Listed below are the densities of states near the Fermi level of 18 crystals of space group Pmn2_1 that contain silicon, as calculated using PBE and the CP2K code. The crystal structures had previously been relaxed with PBEsol. The mean atomic mass was obtained from the formula and not from the calculations.

| crystal | mean atomic mass (u) | DOS within 0.2 eV of the Fermi level (states/eV per atom) |
|---|---|---|
| TiNiSi2 | 40.68 | 0.36 |
| TiMoSi2 | 50.00 | 0.49 |
| ZrCoSi2 | 51.58 | 0.45 |
| TiNiSiGe | 51.82 | 0.33 |
| TiPdSi2 | 52.61 | 0.42 |
| CoNiSiGe | 54.59 | 0.35 |
| ZrPdSi2 | 63.45 | 0.26 |
| CoRuSiGe | 65.18 | 0.54 |
| CoPdSiGe | 66.52 | 0.34 |
| NiPtSi2 | 77.49 | 0.28 |
| Pd2SiGe | 78.39 | 0.25 |
| NiIrSiGe | 87.91 | 0.18 |
| NiPtSiGe | 88.62 | 0.27 |
| CoPtSiGe | 88.68 | 0.21 |
| ZrHfSiGe | 92.61 | 0.21 |
| PtIrSi2 | 110.87 | 0.13 |
| Hf2GaSi | 113.70 | 0.45 |
| PtIrSiGe | 122.00 | 0.14 |

In general, a higher density of states near the Fermi level is accompanied by a lower mean atomic mass. Not all crystals follow this pattern. The density of states near the Fermi level is higher for Hf2GaSi (0.45 states/eV per atom) than for ZrPdSi2 (0.26 states/eV per atom), whereas the mean atomic mass of Hf2GaSi (113.70 u) is higher than that of ZrPdSi2 (63.45 u). Another departure concerns CoRuSiGe, whose density of states near the Fermi level of 0.54 states/eV per atom exceeds the 0.36 states/eV per atom of TiNiSi2, while its mean atomic mass of 65.18 u is higher than the 40.68 u obtained for TiNiSi2.